Table of effective electron mass and minimum direct gap for crystals of four elements

Here we list 10 crystals of four elements together with their effective electron mass and minimum direct gap. The values are results of PBE+D3(BJ) calculations that we run in CP2K 2026.2. A relaxation with r2SCAN provides the crystal structures for these calculations. Unlike the other values, the mean atomic mass follows directly from the formula.

\begin{tabular}{lrrrr}
\hline
crystal & structure & electron mass (mₑ) & mean atomic mass (u) & minimum direct gap (eV) \\
\hline
NaSrIn3P4 & P-43m & 0.05 & 64.3 & 0.3 \\
Zn2CdHg2S5 & Imm2 & 0.09 & 80.5 & 0.6 \\
Mg3TeSeS & P3m1 & 0.22 & 51.9 & 1.5 \\
Sr2MgPb2O7 & P-42\_1m & 0.38 & 60.5 & 1.6 \\
Na2BiSbO6 & R3 & 0.42 & 47.3 & 1.8 \\
Sr2MgSn2O7 & P-42\_1m & 0.40 & 45.7 & 2.5 \\
MgAlInO4 & Imma & 0.30 & 32.9 & 2.7 \\
Cs2NaAlF6 & Fm-3m & 0.46 & 43.0 & 7.1 \\
Rb2NaAlF6 & Fm-3m & 0.49 & 33.5 & 7.3 \\
K2NaAlF6 & Fm-3m & 0.54 & 24.2 & 7.3 \\
\hline
\end{tabular}

Averaging the minimum direct gap gives 7.2 eV over the 3 crystals that contain fluorine and 1.6 eV over the others. Crystals with a larger minimum direct gap mostly have a lower mean atomic mass. Compare Zn2CdHg2S5 with NaSrIn3P4: Zn2CdHg2S5 has the larger minimum direct gap, 0.6 eV against 0.3 eV, while its mean atomic mass of 80.5 u is higher than the 64.3 u of NaSrIn3P4.